This table covers 12 crystals of three elements. For each one it gives the entropy at 298 K, heat capacity at 300 K and density. We calculated these with PET-OMAD-S, using UPET.

```
crystal            entropy at 298 K (J/(K·mol of atoms))  isobaric heat capacity at 300 K (J/(K·mol of atoms))  density (g/cm³)
ScAlN2 (P4/mmm)                                    15.58                                                 19.14              4.2
NbSiC2 (P-4m2)                                     15.70                                                 17.18              4.9
MgZnO2 (R3m)                                       18.75                                                 19.34              4.3
AlGa3P4 (P-43m)                                    25.68                                                 21.69              3.7
Al4NiRh3 (Im-3m)                                   25.92                                                 22.79              7.7
LaNi2Si2 (I4/mmm)                                  30.14                                                 23.22              6.6
Sc2AgRh (P4/mmm)                                   36.58                                                 24.29              7.1
AlIn2Sb3 (I-4m2)                                   40.50                                                 23.83              5.3
TaCu3Te4 (P-43m)                                   40.88                                                 24.23              7.3
CsBiS2 (R-3m)                                      42.88                                                 24.88              5.7
AuPdSn (I4/mmm)                                    45.23                                                 25.33             12.7
TlBiTe2 (R-3m)                                     55.11                                                 25.50              8.3
```

There is a trend in the table. Crystals with a higher heat capacity at 300 K tend to have a higher density. An exception is CsBiS2. Its heat capacity at 300 K is higher than that of Al4NiRh3, at 24.88 J/(K·mol of atoms) against 22.79 J/(K·mol of atoms). Its density is lower, though, at 5.7 g/cm³ against 7.7 g/cm³. The density is highest for AuPdSn, at 12.7 g/cm³. It is lowest for AlGa3P4, at 3.7 g/cm³. Compare AuPdSn and TlBiTe2. Their heat capacity at 300 K is nearly equal, at 25.33 J/(K·mol of atoms) and 25.50 J/(K·mol of atoms). Their density differs clearly, at 12.7 g/cm³ and 8.3 g/cm³.